### Calculated density and mean nearest-neighbour distance of crystals that contain silver

The density and mean nearest-neighbour distance of 13 crystals that contain silver follow, all computed in UPET with PET-OMat-S.

| crystal | structure | density (g/cm³) | mean nearest-neighbour distance (Å) |
|---|---|---|---|
| Ga2Ag2SeS3 | C2 | 4.794 | 2.40 |
| NiCu4Ag | Cm | 9.252 | 2.55 |
| Ni4CuAgSb2 | Pm | 9.350 | 2.56 |
| NiAgRu2 | R-3m | 10.922 | 2.59 |
| CoCuAgSn | Pmm2 | 9.406 | 2.66 |
| AlCuAgPt | Pmmm | 11.076 | 2.66 |
| Cu2AgIr | P2/m | 12.585 | 2.67 |
| ZrAgSi2 | P4/nmm | 6.196 | 2.72 |
| AgPd2Ru | Heusler | 10.983 | 2.75 |
| ZnAg | Fd-3m | 8.766 | 2.77 |
| CuAg2Sn | P2_1/m | 9.245 | 2.78 |
| AgCl | rock salt | 5.412 | 2.80 |
| TiAg2Au | P4/mmm | 10.810 | 2.85 |

The table shows no consistent connection between density and mean nearest-neighbour distance. Of all entries, Cu2AgIr has the highest density, 12.585 g/cm³, and Ga2Ag2SeS3 the lowest, 4.794 g/cm³.